Calculated distance to the site's neighbours and change in volume per atom for point defects in crystals that contain sulfur

The distance to the site's neighbours and change in volume per atom of 11 point defects in crystals that contain sulfur were computed at the r2SCAN+rVV10 level with VASP. The table below collects the results.

| crystal | crystal structure | defect | mean distance to neighbours (Å) | change in volume (%) |
|---|---|---|---|---|
| SnS2 | P6_3mc | 25% As | 2.792 | 2.7 |
| ZnPbS2 | R3m | Br-doped, cell of 28 atoms | 2.700 | 2.0 |
| Pt3Se5S | R3 | 20% Bi | 2.728 | 0.8 |
| ZrMoS4 | P-6m2 | 25% As | 2.882 | 0.4 |
| NbWSe3S | P3m1 | 4.17% As | 2.535 | 0.0 |
| Sn2Sb2Te4S | P-3m1 | Pb-doped, cell of 36 atoms | 3.185 | -0.4 |
| TaS2 | P6_3/mmc | 25% Cl | 2.535 | -0.8 |
| PtS2 | CdI2 type | 5.56% Sb | 2.617 | -1.7 |
| Bi2S2O | P4/nmm | 25% Sb | 2.267 | -2.1 |
| CrMoSe2S2 | P3m1 | 12.5% P | 2.397 | -2.3 |
| Mo2Te3S | Cm | 16.7% P | 2.408 | -5.6 |

The calculated change in volume per atom was largest for SnS2 with 25% As (2.7 %) and smallest for Mo2Te3S with 16.7% P (-5.6 %). A larger distance to the site's neighbours generally went together with a larger change in volume per atom. Pb-doped Sn2Sb2Te4S and Br-doped ZnPbS2 did not follow this tendency. Pb-doped Sn2Sb2Te4S had the larger distance to the site's neighbours of the two (3.185 Å against 2.700 Å), but its change in volume per atom of -0.4 % was smaller than the 2.0 % of Br-doped ZnPbS2. Averaged over the 3 crystals that contain molybdenum, the change in volume per atom was -2.5 %. For the remaining crystals the mean was 0.1 %.